I calculated the formation energy and bulk modulus of 13 crystals of space group P6/mmm with PBEsol in the unnamed code, and the table below lists the results.

```
crystal   formation energy (eV/atom)  bulk modulus (GPa)
VB2                            -0.80              300.22
YPt6B2                         -0.68              201.35
Nb4Cu3                          0.01              187.72
LuRu3Si2                       -0.63              204.09
TaB2                           -0.71              318.60
ThPd2H2                        -0.57              147.04
NbB2                           -0.79              302.23
BaLi5                           0.02               12.36
SrGa2Ir3                       -0.45              167.99
Ta4Al3                         -0.19              180.58
ThNi2H2                        -0.45              148.65
LaPd5                          -0.55              150.07
In2Ni3Sb                       -0.19              123.34
```

The bulk modulus ranges from 12.36 GPa for BaLi5 to 318.60 GPa for TaB2. On the whole, the bulk modulus is lower where the formation energy is higher. Compare Nb4Cu3 with ThPd2H2: the first has the higher formation energy (0.01 eV/atom against -0.57 eV/atom) and still the higher bulk modulus (187.72 GPa against 147.04 GPa). I find the bulk modulus increasing at every step of the series VB2 300.22 GPa, NbB2 302.23 GPa, TaB2 318.60 GPa.